### Calculated effective hole mass and band gap of crystals that contain selenium

We calculated the effective hole mass and band gap for 7 crystals that contain selenium using HSE06 in the unnamed plane-wave code, and the results are gathered in the table. Structures were relaxed with r2SCAN first, and the properties were then calculated on those fixed structures with a different method. No calculation is behind the mean atomic mass. It is fixed by the composition given in the formula.

\begin{tabular}{lrrrr}
\hline
crystal & structure & hole mass (mₑ) & mean atomic mass (u) & band gap (eV) \\
\hline
IrSnSe & P2\_1/c & 0.31 & 129.97 & 0.917 \\
MgAg2SnSe4 & I-42m & 0.31 & 84.33 & 1.016 \\
MgPb2Te2Se & I4/mmm & 0.15 & 128.81 & 1.086 \\
Cu2AgPSe4 & I-42m & 0.27 & 72.73 & 1.250 \\
ScPSe2S2 & C2 & 1.17 & 49.67 & 1.910 \\
CdCu2SiSeS3 & Cm & 0.49 & 55.34 & 2.091 \\
GaPSe2S2 & C2 & 0.75 & 53.79 & 2.809 \\
\hline
\end{tabular}

- Of all entries, GaPSe2S2 has the largest band gap (2.809 eV) and IrSnSe has the smallest band gap (0.917 eV).
- By and large, the band gap and the mean atomic mass move in opposite directions here: where the band gap is larger, the mean atomic mass is usually lower.
- Compare MgPb2Te2Se with MgAg2SnSe4. The band gap is 1.086 eV for MgPb2Te2Se and 1.016 eV for MgAg2SnSe4, so MgPb2Te2Se has the larger band gap. Even so, its mean atomic mass is higher: 128.81 u against 84.33 u.
- Averaged over the 3 crystals that contain sulfur, the band gap is 2.270 eV, compared with 1.067 eV for the rest.